# Defect formation energy, maximum shift of a host atom and outward shift of the neighbours for a set of silicon vacancies

For 13 silicon vacancies, the defect formation energy, maximum shift of a host atom and outward shift of the neighbours were calculated with SevenNet-0 using SevenNet 0.13.0. The results are given below.

| crystal | crystal structure | defect | defect formation energy (eV) | max. shift of a host atom (Å) | mean outward shift of neighbours (Å) |
|---|---|---|---|---|---|
| WSiGe | Pm | Si vacancy (next to 4 Ge, 1 Si and 5 W), cell of 23 atoms | 0.7 | 0.41 | -0.02 |
| Si5Sn | P-1 | Si vacancy (site 5 of 5), cell of 23 atoms | 0.9 | 2.26 | -0.59 |
| ZrHfTi2Si8 | Pm | Si vacancy (site 6 of 8), cell of 23 atoms | 1.0 | 0.38 | -0.09 |
| Si4Ge7Sn | P3m1 | Si vacancy (site 4 of 4), cell of 35 atoms | 1.2 | 0.35 | -0.25 |
| Si3Ge | R3m | Si vacancy (next to 3 Ge and 1 Si), cell of 27 atoms | 1.5 | 0.25 | -0.22 |
| SiGe3 | R-3m | Si vacancy, cell of 71 atoms | 1.6 | 0.33 | -0.28 |
| SiGe4 | Imma | Si vacancy, cell of 29 atoms | 1.8 | 0.36 | -0.27 |
| Si2Ge | Imm2 | Si vacancy (next to 2 Ge and 2 Si), cell of 29 atoms | 1.9 | 0.27 | -0.21 |
| Si5Ge | Imm2 | Si vacancy (next to 4 Si), cell of 29 atoms | 2.2 | 0.26 | -0.24 |
| Si15Ge | Amm2 | Si vacancy (site 3 of 11), cell of 31 atoms | 2.3 | 0.18 | -0.18 |
| HfTaSi | Pnma | Si vacancy, cell of 23 atoms | 3.5 | 0.24 | -0.05 |
| Si5GeN8 | Pm | Si vacancy (site 3 of 5), cell of 27 atoms | 10.9 | 0.35 | 0.18 |
| LuTaSi2O8 | I-4 | Si vacancy (site 1 of 2), cell of 23 atoms | 12.7 | 0.27 | 0.23 |

At 2.26 Å, the maximum shift of a host atom of the Si vacancy in Si5Sn is the largest in the set. That of the Si vacancy in Si15Ge, 0.18 Å, is the smallest. In most cases, a higher defect formation energy goes with a smaller maximum shift of a host atom. The tendency does not hold for the Si vacancy in Si5GeN8 and the Si vacancy in Si3Ge. The defect formation energy of the Si vacancy in Si5GeN8 is higher, 10.9 eV against 1.5 eV, but its maximum shift of a host atom, 0.35 Å, is larger than that of the Si vacancy in Si3Ge, 0.25 Å. Averaged over the 9 crystals that contain germanium, the maximum shift of a host atom is 0.31 Å, against 0.79 Å for the rest. All defects are neutral, and their energies refer to atoms exchanged with the pure elements.